The table below lists the substitution energy, change in volume per atom and distance to the site's neighbours of 15 zirconium-doped crystals, all calculated with SevenNet-l3i5 in SevenNet 0.13.0.

| crystal | crystal structure | defect | substitution energy (eV) | change in volume (%) | mean distance to neighbours (Å) |
|---|---|---|---|---|---|
| Hf2SiSnO8 | I-4m2 | Zr-doped, cell of 48 atoms | -4.7 | 0.21 | 1.9500 |
| InAlN2 | I-42d | Zr-doped, cell of 32 atoms | -2.5 | 0.40 | 2.1182 |
| TaNbC2 | P4/mmm | Zr-doped, cell of 32 atoms | -0.9 | 0.80 | 2.2736 |
| TaNbN2 | Imm2 | Zr-doped, cell of 36 atoms | -0.6 | 0.63 | 2.2616 |
| TiGa5Co | P4/mmm | Zr-doped, cell of 28 atoms | -0.6 | 1.75 | 2.9406 |
| ZnS | wurtzite | Zr-doped, cell of 36 atoms | -0.4 | 1.98 | 2.4665 |
| GdO | zinc blende | Zr-doped, cell of 32 atoms | -0.3 | -4.72 | 2.0777 |
| Hf8CN4 | R-3m | Zr-doped, cell of 52 atoms | 0.0 | 0.14 | 2.2982 |
| TaNbC | P3m1 | Zr-doped, cell of 27 atoms | 0.0 | 1.20 | 2.2778 |
| HfB2 | P6/mmm | Zr-doped, cell of 24 atoms | 0.1 | 0.49 | 2.5340 |
| TiSi | Cmmm | Zr-doped, cell of 32 atoms | 0.1 | 1.71 | 2.8701 |
| Ti2CuAg | P4mm | Zr-doped, cell of 32 atoms | 0.2 | 1.46 | 2.9673 |
| HfTi2N3 | P-3m1 | Zr-doped, cell of 24 atoms | 0.3 | 0.21 | 2.2568 |
| Hf3TaC2N2 | R-3m | Zr-doped, cell of 32 atoms | 0.3 | 0.25 | 2.2864 |
| La2O3 | Ia-3 | Zr-doped, cell of 40 atoms | 0.6 | -1.83 | 2.1813 |

The largest change in volume per atom in the table belongs to Zr-doped ZnS (1.98 %), the smallest change in volume per atom to Zr-doped GdO (-4.72 %). On the whole, the change in volume per atom and the distance to the site's neighbours go up together: a larger change in volume per atom tends to come with a larger distance to the site's neighbours. The trend breaks for Zr-doped InAlN2 and Zr-doped Hf8CN4. Zr-doped InAlN2 has a change in volume per atom of 0.40 % and Zr-doped Hf8CN4 one of 0.14 %, yet the distance to the site's neighbours is 2.1182 Å for Zr-doped InAlN2 and 2.2982 Å for Zr-doped Hf8CN4, so smaller for Zr-doped InAlN2. The mean change in volume per atom is -2.11 % for the 3 crystals that contain oxygen and 0.92 % for all other crystals in the table.

Defects are treated as neutral throughout, and their energies are for atoms exchanged with the pure elements.